### Calculated mean nearest-neighbour distance, shear modulus and minimum optical phonon frequency for crystals that contain cobalt

The table lists mean nearest-neighbour distance, shear modulus and minimum optical phonon frequency for 12 crystals that contain cobalt. We compute every value with PET-OMat-S, running UPET.

```
crystal              mean nearest-neighbour distance (Å)  shear modulus (GPa)  min. optical phonon at Γ (cm⁻¹)
V2Co3PtSi2 (Pm)                                   2.3567                 50.7                            72.33
Ti2AlCo2Ir (Amm2)                                 2.5591                 71.8                           136.29
VCoSi2 (P4/mmm)                                   2.5042                 37.2                           134.46
Fe3CoNi8 (Pmmm)                                   2.4802                 95.3                           113.59
Mn3CoNi8 (Pmmm)                                   2.5062                 88.3                           113.17
Mn2Al3Co (P4/mmm)                                 2.5366                 91.6                           146.25
Co9CuAg2 (Pm)                                     2.4515                 54.0                            64.74
MnCoNi2 (Pmmm)                                    2.4694                 70.7                           134.08
ZrTi2CoSi4 (Pm)                                   2.4313                 67.0                           126.58
CoAuSi2 (Pmn2_1)                                  2.3565                 28.6                            55.18
Li2Co3Ni3C2 (P-4m2)                               2.0127                 80.7                           104.04
Al6CoIr3 (P3m1)                                   2.5022                 69.1                            68.58
```

Of all these crystals, Li2Co3Ni3C2 shows the smallest mean nearest-neighbour distance at 2.0127 Å, while Ti2AlCo2Ir reaches 2.5591 Å, the largest mean nearest-neighbour distance here. When the mean nearest-neighbour distance goes up, the minimum optical phonon frequency mostly goes up with it.

Take Al6CoIr3 and ZrTi2CoSi4. The mean nearest-neighbour distance of Al6CoIr3 is larger, 2.5022 Å against 2.4313 Å, but its minimum optical phonon frequency, 68.58 cm⁻¹, is lower than that of ZrTi2CoSi4, 126.58 cm⁻¹. The mean nearest-neighbour distance doesn't separate Mn3CoNi8 from Al6CoIr3 (2.5062 Å against 2.5022 Å), but the minimum optical phonon frequency does: 113.17 cm⁻¹ against 68.58 cm⁻¹.